**Densities of states near the Fermi level of crystals that contain platinum**

The table below lists the densities of states near the Fermi level of 11 crystals that contain platinum, calculated with TASK in VASP. Prior to these calculations, the geometries were relaxed using another method, r2SCAN. Unlike the other columns, the mean atomic mass is taken from the formula rather than from the calculations.

```
crystal,structure,mean atomic mass (u),DOS within 0.2 eV of the Fermi level (states/eV per atom)
Pt2Si,I4/mmm,139,0.22
Pt2Ge,I4/mmm,154,0.24
Ag3Pt,P6_3/mmc,130,0.25
Fe2PtSi,F-43m,84,0.29
Pt2Sn,I4/mmm,170,0.31
Fe2PtSn,F-43m,106,0.39
Co3PtSi4,R3,61,0.40
Fe2PtPb,F-43m,128,0.45
Sc4GaPt3,R-3m,104,0.45
GaFe2Pt,F-43m,94,0.60
VPt8,I4/mmm,179,0.96
```

Within this table, density of states near the Fermi level cannot be predicted from mean atomic mass in any evident way.